Computed density of states near the Fermi level, maximum shift of a host atom, defect formation energy and outward shift of the neighbours in point defects in crystals that contain oxygen

The table lists the density of states near the Fermi level, maximum shift of a host atom, defect formation energy and outward shift of the neighbours of 10 point defects in crystals that contain oxygen, calculated with r2SCAN in the unnamed plane-wave code.

```json
[
  {"crystal": "Sc6In2O", "crystal structure": "Fm-3m", "defect": "O vacancy, cell of 35 atoms", "DOS within 0.4 eV of the Fermi level (states/eV per atom)": 1.1, "max. shift of a host atom (Å)": 0.01, "defect formation energy (eV)": 6.49, "mean outward shift of neighbours (Å)": 0.015},
  {"crystal": "Ba2NaTa3O9", "crystal structure": "P-3m1", "defect": "O vacancy (5-fold site), cell of 29 atoms", "DOS within 0.4 eV of the Fermi level (states/eV per atom)": 0.3, "max. shift of a host atom (Å)": 0.04, "defect formation energy (eV)": 7.07, "mean outward shift of neighbours (Å)": 0.017},
  {"crystal": "Ti5Ge3O", "crystal structure": "P6_3/mcm", "defect": "O vacancy, cell of 35 atoms", "DOS within 0.4 eV of the Fermi level (states/eV per atom)": 0.6, "max. shift of a host atom (Å)": 0.08, "defect formation energy (eV)": 4.95, "mean outward shift of neighbours (Å)": 0.034},
  {"crystal": "TiIr2WO8", "crystal structure": "Immm", "defect": "O vacancy (next to 2 Ir and 1 Ti), cell of 23 atoms", "DOS within 0.4 eV of the Fermi level (states/eV per atom)": 0.3, "max. shift of a host atom (Å)": 0.11, "defect formation energy (eV)": 3.90, "mean outward shift of neighbours (Å)": -0.047},
  {"crystal": "Sr3NbAl2O9", "crystal structure": "P-3m1", "defect": "Nb-on-Al antisite, cell of 45 atoms", "DOS within 0.4 eV of the Fermi level (states/eV per atom)": 0.2, "max. shift of a host atom (Å)": 0.13, "defect formation energy (eV)": -3.77, "mean outward shift of neighbours (Å)": 0.045},
  {"crystal": "LaCu7O12", "crystal structure": "Im-3", "defect": "O vacancy, cell of 39 atoms", "DOS within 0.4 eV of the Fermi level (states/eV per atom)": 0.4, "max. shift of a host atom (Å)": 0.15, "defect formation energy (eV)": 1.19, "mean outward shift of neighbours (Å)": 0.042},
  {"crystal": "Ba2YCu3O8", "crystal structure": "P4/mmm", "defect": "O vacancy (site 3 of 3), cell of 27 atoms", "DOS within 0.4 eV of the Fermi level (states/eV per atom)": 0.3, "max. shift of a host atom (Å)": 0.16, "defect formation energy (eV)": -0.09, "mean outward shift of neighbours (Å)": 0.059},
  {"crystal": "CuO", "crystal structure": "P4_2/mmc", "defect": "Cu vacancy, cell of 31 atoms", "DOS within 0.4 eV of the Fermi level (states/eV per atom)": 0.5, "max. shift of a host atom (Å)": 0.21, "defect formation energy (eV)": 0.00, "mean outward shift of neighbours (Å)": 0.206},
  {"crystal": "Ti2NbWO8", "crystal structure": "Cm", "defect": "O vacancy (site 8 of 8), cell of 35 atoms", "DOS within 0.4 eV of the Fermi level (states/eV per atom)": 0.2, "max. shift of a host atom (Å)": 0.70, "defect formation energy (eV)": 4.84, "mean outward shift of neighbours (Å)": -0.683},
  {"crystal": "LiNiP2O7", "crystal structure": "C2", "defect": "O vacancy (site 3 of 4), cell of 32 atoms", "DOS within 0.4 eV of the Fermi level (states/eV per atom)": 0.1, "max. shift of a host atom (Å)": 0.92, "defect formation energy (eV)": 1.01, "mean outward shift of neighbours (Å)": 0.925}
]
```

There is a tendency for the defect formation energy to be lower where the outward shift of the neighbours is larger. One counterexample is the O vacancy in Ba2NaTa3O9, whose outward shift of the neighbours of 0.017 Å is larger than that of the O vacancy in Ti2NbWO8 (−0.683 Å), although its defect formation energy, 7.07 eV, is higher than the 4.84 eV of the O vacancy in Ti2NbWO8. Of the crystals in the table, the O vacancy in Ba2NaTa3O9 has the highest defect formation energy at 7.07 eV, and the Nb-on-Al antisite in Sr3NbAl2O9 has the lowest, at −3.77 eV. The 3 crystals that contain copper have a mean defect formation energy of 0.37 eV, compared with 3.50 eV for the others.